Calculated maximum gap near the Fermi level and maximum atomic spin moment of point defects in crystals that contain yttrium

Here you'll find 12 point defects in crystals that contain yttrium. For each, the maximum gap near the Fermi level and maximum atomic spin moment were calculated with HSE06 in VASP. These calculations start from structures that were relaxed with PBE beforehand.

| crystal | crystal structure | defect | max. gap near the Fermi level (eV) | max. spin moment of an atom (μB) |
|---|---|---|---|---|
| YScAlN3 | P3m1 | Al vacancy, cell of 23 atoms | 0.7 | 0.376 |
| Y3In2N5 | R-3m | Pb-doped, cell of 30 atoms | 0.8 | 0.160 |
| Y3Sc2AlN6 | P2/m | Y vacancy (site 1 of 2), cell of 23 atoms | 0.8 | 0.365 |
| YAl2N3 | P-3m1 | Y vacancy, cell of 23 atoms | 1.0 | 0.290 |
| Y2Sc3InN6 | Cm | Y vacancy (site 1 of 2), cell of 23 atoms | 1.4 | 0.331 |
| YNbO4 | P2_1 | Y interstitial, cell of 25 atoms | 2.2 | 0.682 |
| RbYS2 | R-3m | S vacancy, cell of 27 atoms | 2.7 | 0.000 |
| Y2O3 | R-3c | Ti-doped, cell of 30 atoms | 3.0 | 0.881 |
| LaYO3 | P3m1 | 16.7% Ti, −1.2% biaxial strain in the (0001) plane | 3.2 | 0.437 |
| YAgF4 | R-3m | Ag vacancy, cell of 23 atoms | 4.1 | 0.241 |
| Y3ScO6 | R3 | Hf-doped, cell of 30 atoms | 5.5 | 0.224 |
| YAlO3 | R-3c | 25% Ba | 5.8 | 0.265 |

The maximum gap near the Fermi level doesn't follow the maximum atomic spin moment in any obvious pattern across this table. Among these, YAlO3 with 25% Ba has the largest maximum gap near the Fermi level (5.8 eV) and the Al vacancy in YScAlN3 has the smallest maximum gap near the Fermi level (0.7 eV).